**Calculated values of lattice parameter a, density of states near the Fermi level and density: crystals of the WC type**

Listed here are 7 crystals of the WC type together with their lattice parameter a, density of states near the Fermi level and density, as calculated in VASP 6.6.1 at the BEEF-vdW level. Mean atomic masses are taken from the chemical formula rather than from the calculations.

```
crystal  mean atomic mass (u)  a (Å)  DOS within 0.2 eV of the Fermi level (states/eV per atom)  density (g/cm³)
HfSe                    128.7  3.516                                                        0.1           10.911
ZrSe                     85.1  3.584                                                        0.1            6.940
VSe                      65.0  3.332                                                        1.0            6.845
TiSe                     63.4  3.432                                                        0.2            6.059
CoNi                     58.8  2.498                                                        1.1            8.868
MoC                      54.0  2.919                                                        0.2            8.584
NbC                      52.5  3.057                                                        0.9            7.478
```

Crystals with a larger lattice parameter a generally have a lower density of states near the Fermi level, though not without exception. VSe and MoC run against this trend. The lattice parameter a of VSe is larger (3.332 Å versus 2.919 Å), while its density of states near the Fermi level is higher (1.0 states/eV per atom versus 0.2 states/eV per atom). ZrSe has the largest lattice parameter a in the table, at 3.584 Å, while CoNi has the smallest, at 2.498 Å. Splitting the table, the 4 crystals that contain selenium give a mean lattice parameter a of 3.466 Å, while the others give 2.825 Å.